The table gives density and band gap for 12 crystals of space group P6_222, calculated with PBEsol in VASP 6.6.1.

```
crystal  density (g/cm³)  band gap (eV)
TiO2                 2.2            3.4
SiO2                 2.4            5.5
CaSO4                2.6            5.8
CdF2                 2.6            3.7
LaPO4                4.0            5.2
ZnS                  4.7            1.6
Al2Sn                4.8            0.0
CrSi2                5.2            0.3
ZnSe                 5.9            0.6
MoGe2                9.0            0.0
CrPb2               10.5            0.0
WSn2                12.2            0.0
```

- Where the band gap is larger, the density is mostly lower.
- The tendency fails for CaSO4 and TiO2: band gap 5.8 eV against 3.4 eV, density 2.6 g/cm³ against 2.2 g/cm³. The crystal with the larger band gap, CaSO4, has the higher density.
- The density averages 2.8 g/cm³ among the 4 crystals that contain oxygen and 6.9 g/cm³ among the rest.